## Table of effective electron mass and band gap for crystals that contain indium

We have now calculated the effective electron mass and band gap for 8 crystals that contain indium, using PBEsol in VASP, and the results are collected in the table. For the geometry, we relied on structures relaxed earlier with r2SCAN. The mean atomic mass is given by the formula of each crystal and is not an output of the calculations.

```
crystal       structure  electron mass (mₑ)  mean atomic mass (u)  band gap (eV)
Al3InSb2P2          R3m                0.10                    63          0.419
YSc2In2N5          Imm2                0.28                    48          0.938
Al5InSbAs3P2         P1                0.15                    55          1.189
LuInO3             R-3c                0.26                    68          1.349
ScInN2             P3m1                0.20                    47          1.404
GaInO3             R-3c                0.17                    47          1.464
ScInO3             R-3c                0.33                    42          1.925
AlInO3             R-3c                0.28                    38          2.127
```

Where the band gap is larger, the mean atomic mass is usually lower. Compare LuInO3 with YSc2In2N5. The band gap is larger for LuInO3 (1.349 eV against 0.938 eV), but the mean atomic mass of LuInO3 is higher (68 u against 48 u). Splitting the table, we find a mean band gap of 1.716 eV for the 4 crystals that contain oxygen and 0.987 eV for the others. The band gap ranges from 0.419 eV for Al3InSb2P2 up to 2.127 eV for AlInO3.